## Calculated density, formation energy and mean nearest-neighbour distance of crystals of space group Pm that contain nitrogen

Here we have 15 crystals of space group Pm that contain nitrogen. For each one, the density, formation energy and mean nearest-neighbour distance were calculated with MACE-MPA-0+D3(BJ) in MACE.

| crystal | density (g/cm³) | formation energy (eV/atom) | mean nearest-neighbour distance (Å) |
|---|---|---|---|
| ZnAl6SiN8 | 3.65 | −1.362 | 1.847 |
| Hf3Si3N8 | 6.60 | −1.291 | 1.811 |
| HfZnAl2N4 | 6.18 | −1.231 | 1.920 |
| ZnAl2SiN4 | 4.02 | −1.180 | 1.812 |
| GaAlN2 | 4.73 | −1.090 | 1.904 |
| Zr3Si2GeN8 | 4.47 | −1.025 | 1.845 |
| ZnAl2GeN4 | 4.61 | −0.897 | 1.879 |
| Sc2AlGaIn2N6 | 6.35 | −0.877 | 2.157 |
| ZnAl2SnN4 | 5.04 | −0.756 | 1.931 |
| Y2AlGaIn2N6 | 6.82 | −0.730 | 2.204 |
| Na2C2SN2O | 1.71 | −0.721 | 1.545 |
| Al3Ga5In2N10 | 6.82 | −0.426 | 2.103 |
| Si2GeSn3N8 | 5.18 | −0.340 | 1.831 |
| GaIn3N4 | 6.69 | −0.165 | 2.060 |
| SiGe2Sn3N8 | 5.35 | −0.154 | 1.865 |

Put the mean nearest-neighbour distance next to the density. Where the mean nearest-neighbour distance is larger, the density is mostly higher as well. Compare GaAlN2 with Hf3Si3N8. The mean nearest-neighbour distance is 1.904 Å for GaAlN2 and 1.811 Å for Hf3Si3N8. The density is 4.73 g/cm³ for GaAlN2 and 6.60 g/cm³ for Hf3Si3N8. So here the trend breaks, since the density of GaAlN2 is lower.

Take the 4 crystals that contain indium as one group. Their density averages 6.67 g/cm³. Everything else averages 4.69 g/cm³. Compare Hf3Si3N8 and ZnAl2SiN4. Their mean nearest-neighbour distance is nearly the same, 1.811 Å and 1.812 Å. Their density is clearly different, 6.60 g/cm³ and 4.02 g/cm³. Look at ZnAl2SiN4 4.02 g/cm³, ZnAl2GeN4 4.61 g/cm³, ZnAl2SnN4 5.04 g/cm³. Only one element changes, going down a group. The density grows at every step.